Each of the 11 films with (001) faces in this table has its work function and density of states near the Fermi level given, calculated with PBEsol in VASP.

| crystal | crystal structure | film | work function (eV) | DOS within 0.2 eV of the Fermi level (states/eV per atom) |
|---|---|---|---|---|
| Hf2Ag(001) | I4/mmm | 5.9 Å | 3.925 | 2.061 |
| CoRh(001) | – | 8 Å, Co at the surface | 4.910 | 1.472 |
| W(001) | bcc | 9.5 Å | 4.284 | 0.939 |
| Fe2Co(001) | – | 12 Å, Fe at the surface | 4.908 | 0.873 |
| Co2PtRuSi4(001) | – | 9 Å, Pt at the surface | 4.867 | 0.656 |
| GaP(001) | rock salt | 5.1 Å | 5.306 | 0.594 |
| La2BC3(001) | – | 13 Å, B at the surface | 5.753 | 0.466 |
| In3Ag2(001) | – | 11 Å, Ag at the surface | 4.265 | 0.463 |
| NiGe(001) | – | 12 Å, Ge at the surface | 4.452 | 0.458 |
| TiRuGe(001) | P4/nmm | 18.2 Å | 3.927 | 0.446 |
| Cu(001) | fcc | 14.3 Å | 4.654 | 0.282 |

No clear link between the work function and the density of states near the Fermi level shows up in these rows. The work function ranges from 3.925 eV for Hf2Ag(001) up to 5.753 eV for La2BC3(001).